**Computed values of density of states near the Fermi level, mean nearest-neighbour distance and formation energy: crystals of space group P4/mmm that contain iridium**

The table lists density of states near the Fermi level, mean nearest-neighbour distance and formation energy for 14 crystals of space group P4/mmm that contain iridium, calculated with r2SCAN in VASP. The calculations say nothing about whether all of these crystals can be prepared. Some are purely hypothetical.

| crystal | DOS within 0.2 eV of the Fermi level (states/eV per atom) | mean nearest-neighbour distance (Å) | formation energy (eV/atom) |
|---|---|---|---|
| TiIrRu2 | 1.0 | 2.71 | -0.150 |
| TiCo2Ir | 0.9 | 2.59 | -0.351 |
| IrRu | 0.9 | 2.70 | -0.033 |
| NbCo2Ir | 0.7 | 2.63 | -0.245 |
| TaCo2Ir | 0.6 | 2.63 | -0.307 |
| Hg2Ir | 0.5 | 2.77 | 0.210 |
| Cu7Ir | 0.4 | 2.54 | 0.050 |
| Sr2TiIrO6 | 0.4 | 2.11 | -2.659 |
| LaGa5Ir | 0.3 | 2.72 | -0.597 |
| CoIrSi4 | 0.3 | 2.33 | -0.468 |
| Al3Co2Ir | 0.3 | 2.48 | -0.736 |
| Al2RhIr | 0.2 | 2.59 | -1.123 |
| Ca2IrSnO6 | 0.2 | 2.14 | -1.985 |
| Ba2TaIrO6 | 0.1 | 2.16 | -2.616 |

Of all entries, Hg2Ir has the largest mean nearest-neighbour distance, 2.77 Å, and Sr2TiIrO6 the smallest mean nearest-neighbour distance, 2.11 Å. Where the mean nearest-neighbour distance is larger, the formation energy is mostly higher as well. Against the trend, LaGa5Ir, although its mean nearest-neighbour distance (2.72 Å) is larger than that of Cu7Ir (2.54 Å), has a formation energy of -0.597 eV/atom, which is lower than the 0.050 eV/atom of Cu7Ir.